Calculated volume per atom and density for crystals that contain lanthanum

We calculated the volume per atom and density of 10 crystals that contain lanthanum with SCAN, using VASP. The results are listed below.

```
crystal,volume per atom (Å³),density (g/cm³)
LaPd2Ge2 (I4/mmm),19.2,8.617
LaBi (rock salt),36.3,7.965
LaP (rock salt),27.8,5.071
LaN (rock salt),18.5,6.862
LaZnPO (P4/nmm),18.0,5.809
LaPd5 (P6/mmm),18.2,10.189
LaAs (rock salt),29.6,5.991
LaSb (rock salt),34.9,6.196
LaH3 (Fm-3m),10.7,5.491
LaLuAl2O6 (R32),10.4,7.422
```

The volume per atom ranges from 10.4 Å³ for LaLuAl2O6 to 36.3 Å³ for LaBi. In this table the density and the volume per atom show no clear relation.

Density follows from two quantities: the mean atomic mass and the volume per atom. Dividing the first, in u, by the second, in Å³, and multiplying by 1.6605 yields g/cm³. The volume per atom increases at every step of the series LaN 18.5 Å³, LaP 27.8 Å³, LaAs 29.6 Å³, LaSb 34.9 Å³, LaBi 36.3 Å³, where only one element changes down a group.